## Crystals that contain tin: calculated volume per atom and formation energy

The volume per atom and formation energy shown here for 9 crystals that contain tin were not measured but calculated, with PBEsol as implemented in Quantum ESPRESSO.

| crystal | volume per atom (Å³) | formation energy (eV/atom) |
|---|---|---|
| TiSnO4 (Cmmm) | 11.3 | −2.423 |
| TiSnO3 (cubic perovskite) | 11.9 | −2.299 |
| BaSrTiSnO6 (Pmm2) | 13.1 | −2.770 |
| Nb8Ni2SiSn (P422) | 16.5 | −0.198 |
| GeSnC (P3m1) | 20.3 | 1.491 |
| Si5Sn3 (P3m1) | 24.7 | 0.189 |
| SiGe2Sn (R3m) | 24.7 | 0.079 |
| SnPb6S7 (R-3) | 25.3 | −0.548 |
| SnPb2C (P-4m2) | 26.2 | 0.918 |

Among these crystals, BaSrTiSnO6 had the lowest formation energy (−2.770 eV/atom) and GeSnC the highest (1.491 eV/atom). On the whole, the formation energy increased with the volume per atom, so that crystals with a larger volume per atom mostly had a higher formation energy.

This did not hold for SnPb6S7 and GeSnC. The volume per atom of SnPb6S7, 25.3 Å³, exceeded that of GeSnC, 20.3 Å³, but the formation energy of SnPb6S7 was lower, at −0.548 eV/atom against 1.491 eV/atom. A mean formation energy of −2.497 eV/atom was found for the 3 crystals that contain oxygen, and one of 0.322 eV/atom for the rest.